**The volume per atom and density of crystals of space group R-3m that contain sulfur**

For 16 crystals of space group R-3m that contain sulfur, we calculated the volume per atom and density with PBE in VASP 6.6.1, and the results are listed in the table. Do not confuse the mean atomic mass with the calculated values. It is taken from the formula.

| crystal | volume per atom (Å³) | mean atomic mass (u) | density (g/cm³) |
|---|---|---|---|
| Be4S | 12.9 | 13.6 | 1.749 |
| Li3S2 | 20.2 | 17.0 | 1.397 |
| Mg3S2 | 22.7 | 27.4 | 2.005 |
| Mg2S3 | 19.5 | 29.0 | 2.462 |
| Si3S2 | 18.5 | 29.7 | 2.668 |
| Mg2SeS4 | 24.6 | 36.5 | 2.466 |
| Na4AgS3 | 21.2 | 37.0 | 2.904 |
| Be3Cd2S | 14.6 | 47.3 | 5.400 |
| ZnS | 16.6 | 48.7 | 4.871 |
| Ti2SeS | 16.7 | 51.7 | 5.152 |
| Ga2S | 19.8 | 57.2 | 4.807 |
| Hf3SnS8 | 23.8 | 75.9 | 5.301 |
| LaAgS2 | 23.4 | 77.7 | 5.527 |
| Cd2Se3S | 25.5 | 82.3 | 5.351 |
| Sn2TeS | 28.6 | 99.3 | 5.766 |
| BiS | 25.2 | 120.5 | 7.929 |

You will see that density and mean atomic mass tend to rise together: where the density is higher, the mean atomic mass is mostly higher as well. A counterexample is Be3Cd2S, which has a higher density than Ga2S (5.400 g/cm³ against 4.807 g/cm³) and still a mean atomic mass that is lower (47.3 u against 57.2 u).

Why is Ga2S less dense than Be3Cd2S when its atoms are heavier? Its atoms occupy more space (19.8 Å³ against 14.6 Å³ per atom). With density given by mean atomic mass over volume per atom, this difference in volume decides the comparison. The mean density is 2.311 g/cm³ for the 3 crystals that contain magnesium and 4.525 g/cm³ for all the others.